Below we give the density and mean nearest-neighbour distance for 10 crystals of space group Amm2 that contain boron, as calculated with r2SCAN in the unnamed code.

```
crystal	density (g/cm³)	mean nearest-neighbour distance (Å)
Al3B3PN5	2.7	1.6163
Al3B3SbN5	3.1	1.6487
La2B3C	4.7	1.8791
TiNbB2	6.1	2.1108
Ni2BC	7.3	1.8025
Rh3OsB8	8.8	1.9146
Ru3OsB8	8.9	1.9306
Mo6BC3	9.3	2.2640
ThLaW2B8	10.0	2.0603
AlGaW2B2	11.7	2.1638
```

The mean nearest-neighbour distance and the density follow a common trend: where the mean nearest-neighbour distance is larger, the density is usually higher too. One exception is TiNbB2: its mean nearest-neighbour distance is larger than that of Rh3OsB8 (2.1108 Å against 1.9146 Å), yet its density is lower (6.1 g/cm³ against 8.8 g/cm³). AlGaW2B2 has the highest density in the table (11.7 g/cm³), and Al3B3PN5 has the lowest density (2.7 g/cm³).